The entries of the following table give the maximum atomic spin moment and gap between filled and empty levels of 6 point defects in crystals that contain oxygen, as computed with PBEsol in GPAW. The geometries were taken from an earlier relaxation with r2SCAN.

| crystal | crystal structure | defect | max. spin moment of an atom (μB) | gap between filled and empty levels (eV) |
|---|---|---|---|---|
| AlCuO2 | P6_3/mmc | Fe-doped, cell of 32 atoms | 2.75 | 0.000 |
| MgZn2O3 | P3m1 | 16.7% N | 0.32 | 0.000 |
| Zr3TiO8 | P-43m | 12.5% N | 0.21 | 0.000 |
| GeSn3O8 | Immm | P-doped, cell of 24 atoms | 0.31 | 0.041 |
| MnH4Cl2O2 | C2/m | S-doped, cell of 36 atoms | 4.39 | 0.069 |
| Al2O3 | R-3 | P-doped, cell of 40 atoms | 0.27 | 0.748 |

Comparing the maximum atomic spin moment with the gap between filled and empty levels across the table reveals no clear trend.